## Point defects in crystals that contain silicon: outward shift of the neighbours and defect formation energy

Below, the table shows the outward shift of the neighbours and defect formation energy of 6 point defects in crystals that contain silicon, as we calculate them with r2SCAN in the unnamed code.

| crystal | crystal structure | defect | mean outward shift of neighbours (Å) | defect formation energy (eV) |
|---|---|---|---|---|
| SiO2 | C2 | O vacancy (site 2 of 8), cell of 23 atoms | -0.2 | 6.02 |
| Co2SiGe | P2_1 | Co vacancy (next to 6 Co, 3 Ge and 4 Si), cell of 31 atoms | 0.0 | 0.85 |
| TaW2Si6 | C2/m | Si vacancy (next to 5 Si and 5 W), cell of 26 atoms | 0.0 | 2.80 |
| ZrSi2 | Fddd | Zr vacancy, cell of 35 atoms | 0.0 | 3.18 |
| LaSi | Pnma | La vacancy, cell of 31 atoms | 0.0 | 1.39 |
| VWSi2Ge2 | Amm2 | Ge-on-V antisite, cell of 36 atoms | 0.1 | 4.55 |

At 6.02 eV, the defect formation energy of the O vacancy in SiO2 is the highest defect formation energy in the table. The lowest defect formation energy belongs to the Co vacancy in Co2SiGe, with 0.85 eV. The outward shift of the neighbours does not follow the defect formation energy in any clear way here.

The defects are neutral, and their energies are for atoms exchanged with the pure elements.